### Young's modulus, density and elastic constant C11 across crystals that contain caesium

This brief covers 9 crystals that contain caesium. Their Young's modulus, density and elastic constant C11, as listed in the table, were calculated with r2SCAN in the unnamed code.

| crystal | Young's modulus (GPa) | density (g/cm³) | C11 (GPa) |
|---|---|---|---|
| Cs2SnCl6 (Fm-3m) | 16 | 3.44 | 18.2 |
| CsClO3 (R3m) | 25 | 3.66 | 35.9 |
| CsRbBr2 (P4/mmm) | 24 | 4.16 | 33.6 |
| Cs2SeBr6 (Fm-3m) | 17 | 4.25 | 18.3 |
| Cs2InBiBr6 (Fm-3m) | 19 | 4.31 | 40.1 |
| Cs2PdC2 (P-3m1) | 33 | 4.46 | 33.5 |
| Cs2GePbI6 (Fm-3m) | 25 | 4.70 | 42.7 |
| CsMgBi (P4/nmm) | 27 | 5.24 | 42.9 |
| Cs2TaNbO6 (P4/mmm) | 311 | 7.57 | 366.2 |

In terms of Young's modulus, Cs2TaNbO6 (311 GPa) and Cs2SnCl6 (16 GPa) mark the two ends of the range. Crystals with a higher Young's modulus tend to have a higher density as well. CsClO3 and Cs2InBiBr6 run against this tendency. The Young's modulus of CsClO3 is higher (25 GPa against 19 GPa), yet its density is lower (3.66 g/cm³ against 4.31 g/cm³).